# Crystals that contain cadmium and their volume per atom, density, formation energy and band gap

Listed here are 7 crystals that contain cadmium with their volume per atom, density, formation energy and band gap, each obtained from an r2SCAN calculation in the unnamed plane-wave code.

\begin{tabular}{lrrrrr}
\hline
crystal & structure & volume per atom (Å³) & density (g/cm³) & formation energy (eV/atom) & band gap (eV) \\
\hline
Ta2ZnCdO7 & Imma & 12.360 & 7.959 & -2.452 & 2.392 \\
Be3CdO4 & I-42m & 8.725 & 4.840 & -2.310 & 3.661 \\
Zn2Cd2SeS3 & R3m & 23.212 & 4.746 & -0.851 & 1.624 \\
CdHgO2 & P3m1 & 16.920 & 8.465 & -0.701 & 0.000 \\
CdPbAsP & Cc & 28.483 & 6.202 & -0.032 & 0.000 \\
Rb4Cd2CS2 & P4/mmm & 29.972 & 3.957 & -0.030 & 0.000 \\
ZnCdSi2Bi4 & I-4 & 32.115 & 6.915 & 0.205 & 0.000 \\
\hline
\end{tabular}

For volume per atom, the range runs from 8.725 Å³ for Be3CdO4 up to 32.115 Å³ for ZnCdSi2Bi4. In general, the formation energy is higher where the volume per atom is larger, with some exceptions. Against this trend, Ta2ZnCdO7 has a larger volume per atom than Be3CdO4 (12.360 Å³ and 8.725 Å³), but its formation energy of -2.452 eV/atom is lower than the -2.310 eV/atom of Be3CdO4.